Here are 7 films with (100) faces with their surface energy and mean nearest-neighbour distance. The values come from EAM calculations run in LAMMPS.

| crystal | crystal structure | film | surface energy (J/m²) | mean nearest-neighbour distance (Å) |
|---|---|---|---|---|
| NiCu5(100) | C2/m | 12.2 Å | 1.46 | 2.53 |
| AlCu(100) | C2/m | 5.9 Å | 1.54 | 2.52 |
| Fe2Ni3(100) | C2/m | 7.1 Å | 1.74 | 2.43 |
| TaNi3(100) | Pmmn | 6.3 Å | 2.04 | 2.47 |
| PdPt(100) | P4/nmm | 5.5 Å | 2.11 | 2.64 |
| PdPt4(100) | C2/m | 12.0 Å | 2.29 | 2.67 |
| Ni2Cu5(100) | C2/m | 12.4 Å | 2.44 | 2.51 |

Of all the crystals listed, PdPt4(100) has the largest mean nearest-neighbour distance and Fe2Ni3(100) the smallest mean nearest-neighbour distance: 2.67 Å and 2.43 Å, respectively. The surface energy and the mean nearest-neighbour distance don't appear to be related in any obvious way here.